This table gives calculated density and mean nearest-neighbour distance for 8 crystals that contain tungsten. The method is PBEsol, and the program is Quantum ESPRESSO. The mean atomic mass in the table follows from the formula alone and needs no calculation.

```
crystal,structure,density (g/cm³),mean atomic mass (u),mean nearest-neighbour distance (Å)
RbW,CsCl type,9.50,134.65,3.13
WMoO6,P4cc,5.81,46.97,1.82
TiRuWC,P6_3mc,11.51,86.20,2.24
Ba2CaWS6,I4/m,4.74,69.09,2.55
WSe3,P4/nmm,5.27,105.19,2.34
TiWCN,P3m1,10.67,64.43,2.16
WSiC2,P3m1,8.58,58.99,1.94
W2SiGeO8,P3m1,3.78,49.70,1.73
```

As a rule, though not without exceptions, a higher mean atomic mass goes with a larger mean nearest-neighbour distance in this table. TiRuWC and Ba2CaWS6 go against the tendency. With 86.20 u against 69.09 u, the mean atomic mass of TiRuWC is higher, while its mean nearest-neighbour distance, 2.24 Å, is smaller than that of Ba2CaWS6, 2.55 Å. RbW has the largest mean nearest-neighbour distance in the table, 3.13 Å, and W2SiGeO8 has the smallest, at 1.73 Å.